None of the values in this table are measured. The densities of states near the Fermi level of these 8 crystals that contain oxygen come from PBE calculations carried out in GPAW 26.7.0. Keep in mind that the structures were not relaxed with the same method: the relaxation was done with PBEsol. Do not confuse the mean atomic mass with the calculated values. It is taken from the formula.

```
crystal    structure  DOS within 0.2 eV of the Fermi level (states/eV per atom)  mean atomic mass (u)
VAu4O4         I-42m                                                       0.33                 100.3
RbLaCuO3        Imm2                                                       0.15                  56.0
SrGe2PbO6     P4/mmm                                                       0.01                  53.6
Sr2NbSnO6       I4/m                                                       0.18                  48.3
Sr2NbRuO6       I4/m                                                       0.33                  46.5
NaAuH2O2          Pm                                                       0.11                  42.3
ZnIn2SiO6     P4/mmm                                                       0.13                  41.9
Ti2GeO3        P-6m2                                                       0.66                  36.1
```

The highest density of states near the Fermi level in the table belongs to Ti2GeO3, at 0.66 states/eV per atom, and the lowest to SrGe2PbO6, at 0.01 states/eV per atom. Sorting the table by density of states near the Fermi level does not put the mean atomic mass in any recognisable order.